### The entropy at 298 K and minimum direct gap of crystals that contain barium

We have now completed PBEsol calculations in VASP 6.6.1 for 8 crystals that contain barium, and the table below gives the resulting entropy at 298 K and minimum direct gap for each of them.

| crystal | structure | entropy at 298 K (J/(K·mol of atoms)) | minimum direct gap (eV) |
|---|---|---|---|
| BaSb2O6 | P-31m | 21.28 | 3.178 |
| BaH2 | Pnma | 19.20 | 3.158 |
| BaZrO3 | I4/mcm | 25.30 | 3.115 |
| BaAgTeF | P4/nmm | 43.50 | 1.569 |
| BaMg2As2 | P-3m1 | 34.40 | 1.480 |
| Ba2PI | R-3m | 46.77 | 1.124 |
| Ba2PCl | R-3m | 42.78 | 1.038 |
| BaNaP | P-62m | 37.83 | 0.802 |

The largest minimum direct gap in the table belongs to BaSb2O6 (3.178 eV), and the smallest to BaNaP (0.802 eV). The table suggests that a higher entropy at 298 K goes, more often than not, with a smaller minimum direct gap. The comparison between BaAgTeF and BaNaP runs the other way. Although the entropy at 298 K of BaAgTeF is higher, at 43.50 J/(K·mol of atoms) against 37.83 J/(K·mol of atoms), its minimum direct gap is larger, at 1.569 eV against 0.802 eV. Taking the mean minimum direct gap separately, we obtain 0.988 eV for the 3 crystals that contain phosphorus and 2.500 eV for all others.